**Table of ionisation energy and band gap for films with (010) faces**

Here we look at 12 films with (010) faces. The table shows their ionisation energy and band gap. We calculated these values with HSE06@PBE, using GPAW. The crystal structures were relaxed before these calculations. This was done with another method, PBE.

```
crystal           crystal structure             film  ionisation energy (eV)  band gap (eV)
Si3Sn(010)                     Fmm2  9.7 Å, H-capped                   4.823            1.3
GeSnO4(010)                P2_12_12            5.1 Å                   8.760            2.2
Si3Ge(010)                     Imm2  6.4 Å, H-capped                   5.033            1.5
AlH3(010)                      Pnnm            3.7 Å                   6.966            4.4
Al3Ga2Sb5(010)                   Cm            4.4 Å                   5.344            1.8
Al6As5P(010)                     Cm           12.1 Å                   5.779            1.7
AlB2N3(010)                      Cm            4.0 Å                   6.109            2.3
GaAl3N4(010)                     Cm            4.7 Å                   6.283            3.0
AlGa2As3(010)                  Imm2           12.2 Å                   5.450            1.6
GeSn2Te2Se(010)              P2_1/m            8.7 Å                   4.806            1.0
ZnBe3TeSe2S(010)                 Cm            7.6 Å                   6.562            2.7
Zn3Be3Se2S4(010)                 Cm            5.6 Å                   6.914            3.3
```

There is a tendency in the table. Crystals with a higher ionisation energy generally show a larger band gap. It holds for most crystals, but not necessarily for all. The trend has exceptions, and GeSnO4(010) and GaAl3N4(010) are one example. GeSnO4(010) has a higher ionisation energy than GaAl3N4(010) (8.760 eV versus 6.283 eV). Still, the band gap of GeSnO4(010) is smaller (2.2 eV versus 3.0 eV). Which crystal has the highest ionisation energy? The answer is GeSnO4(010), with 8.760 eV. The lowest ionisation energy is found for GeSn2Te2Se(010), with 4.806 eV.